### Volume per atom, density and formation energy for a set of crystals of space group P6_3/mmc

Values: volume per atom, density and formation energy of 20 crystals of space group P6_3/mmc, obtained from MACE-MPA-0 calculations run in MACE. The mean atomic mass is not a calculated result but follows from the formula. Not all of these crystals need be makeable: such calculations do not show this, and some exist only on paper.

```
crystal     volume per atom (Å³)  mean atomic mass (u)  density (g/cm³)  formation energy (eV/atom)
CrN                          8.1                 33.00            6.742                      -0.472
CrBe2                        8.8                 23.34            4.427                      -0.228
ScTaN2                      10.8                 63.48            9.727                      -1.706
Ni2Ge                       11.9                 63.34            8.859                      -0.277
CoIrSi                      12.2                 93.08           12.648                      -0.393
NbCo2                       12.8                 70.26            9.111                      -0.157
HfTi2C2                     13.6                 59.65            7.276                      -0.751
Nb2AlC                      14.8                 56.20            6.311                      -0.566
Ba3NaRu2O9                  15.1                 52.07            5.738                      -1.996
HfCr2                       15.1                 94.16           10.365                      -0.089
Hf3C2                       15.2                111.90           12.204                      -0.769
Ti2InC                      15.3                 55.64            6.054                      -0.711
LiS                         16.4                 19.50            1.970                      -0.921
CoGe                        16.7                 65.78            6.522                       0.211
Ca3BAsO3                    16.8                 31.75            3.130                      -2.461
Ba3Ta2PbO9                  17.3                 75.01            7.180                      -2.847
CeNiSn                      21.8                105.84            8.078                      -0.529
LiHgSn                      22.8                108.75            7.930                      -0.186
Na2Se                       23.5                 41.65            2.946                      -1.000
AlSn                        29.0                 72.85            4.176                       0.228
```

In most pairs of crystals, the one with the higher density also has the higher mean atomic mass. The trend fails for CrN against AlSn. With the higher density (6.742 g/cm³ against 4.176 g/cm³), CrN has the lower mean atomic mass (33.00 u against 72.85 u). Volume per atom is 29.0 Å³ for AlSn and 8.1 Å³ for CrN. This difference is why AlSn is less dense despite its heavier atoms. The density is highest for CoIrSi, at 12.648 g/cm³, and lowest for LiS, at 1.970 g/cm³. For the 3 crystals that contain hafnium, the density averages 9.948 g/cm³. For the others it averages 6.562 g/cm³.